A table of minimum optical phonon frequency, maximum zone-centre phonon frequency without LO shift, minimum direct gap and density for crystals that contain lithium

For 8 crystals that contain lithium, the minimum optical phonon frequency, maximum zone-centre phonon frequency without LO shift, minimum direct gap and density were calculated with rev-vdW-DF2. The calculations were done in Quantum ESPRESSO 7.5. The table shows the results.

| crystal | structure | min. optical phonon at Γ (cm⁻¹) | max. phonon at Γ, no LO shift (cm⁻¹) | minimum direct gap (eV) | density (g/cm³) |
|---|---|---|---|---|---|
| LiI | I4/mmm | 44 | 249 | 4.1 | 3.503 |
| LiBr | I4/mmm | 64 | 257 | 4.7 | 2.958 |
| LiCl | I4/mmm | 103 | 274 | 5.7 | 1.748 |
| LiF | I4/mmm | 173 | 457 | 6.9 | 2.015 |
| LiBiO2 | P4mm | 215 | 469 | 1.8 | 7.268 |
| LiSbO2 | P4mm | 238 | 517 | 1.8 | 4.480 |
| LiPO2 | P4mm | -326 | 586 | 1.6 | 2.588 |
| LiAsO2 | P4mm | -123 | 591 | 1.7 | 3.822 |

The largest minimum direct gap in the table belongs to LiF (6.9 eV). The smallest minimum direct gap belongs to LiPO2 (1.6 eV). Most crystals with a larger minimum direct gap show a lower maximum zone-centre phonon frequency without LO shift. This does not have to hold for every pair. One exception can be seen when LiF is compared with LiI. LiF has the larger minimum direct gap, 6.9 eV against 4.1 eV. But its maximum zone-centre phonon frequency without LO shift is higher, 457 cm⁻¹ against 249 cm⁻¹. The table lists the phonon frequencies. Imaginary frequencies are written in it as negative values. Such a frequency shows that the structure is not stable in this form.